## Computed density and formation energy for crystals of space group R3m

The table holds 15 crystals of space group R3m. It lists their density and formation energy. GPAW was used to compute these with WC. The column for mean atomic mass needs no calculation. It follows directly from the formula.

| crystal | density (g/cm³) | mean atomic mass (u) | formation energy (eV/atom) |
|---|---|---|---|
| NaCNO | 1.9 | 16.25 | -0.9512 |
| NaSiNO | 2.1 | 20.27 | -0.5342 |
| NaGeNO | 3.0 | 31.41 | -0.1331 |
| SrPH | 3.3 | 39.87 | -0.7847 |
| AlGaPN | 3.8 | 35.42 | -0.4756 |
| CaZnO2 | 4.0 | 34.36 | -2.0558 |
| AlBSbAs | 4.7 | 58.62 | 0.3457 |
| Ga3InSbP3 | 4.7 | 67.33 | -0.2237 |
| GaIn3SbP3 | 5.0 | 78.61 | -0.1652 |
| GaBN2 | 5.1 | 27.14 | -0.4748 |
| Zn2AsI | 5.2 | 83.15 | -0.2941 |
| ZnCdSe2 | 5.6 | 83.93 | -0.5948 |
| BaSrTi2O6 | 5.6 | 41.67 | -3.2079 |
| Cd2BiCl | 5.8 | 117.31 | -0.1725 |
| ZnCdO2 | 6.3 | 52.45 | -1.1806 |

Crystals with a higher density mostly have a higher mean atomic mass as well. This is a tendency, not a strict rule. Compare GaBN2 with SrPH. The density is higher for GaBN2, at 5.1 g/cm³ against 3.3 g/cm³. The mean atomic mass of GaBN2, 27.14 u, is nevertheless lower than that of SrPH, 39.87 u. Compare SrPH with GaBN2. Each atom of SrPH occupies 20.0 Å³. Each atom of GaBN2 occupies 8.8 Å³. This difference more than makes up for the heavier atoms of SrPH. It is the reason SrPH is less dense. ZnCdO2 has the highest density in the table, at 6.3 g/cm³. NaCNO has the lowest, at 1.9 g/cm³. The mean density is 2.3 g/cm³ for the 3 crystals that contain sodium. It is 4.9 g/cm³ for the others. GaBN2 and Zn2AsI have nearly the same density, 5.1 g/cm³ and 5.2 g/cm³. Their mean atomic mass differs clearly, 27.14 u against 83.15 u.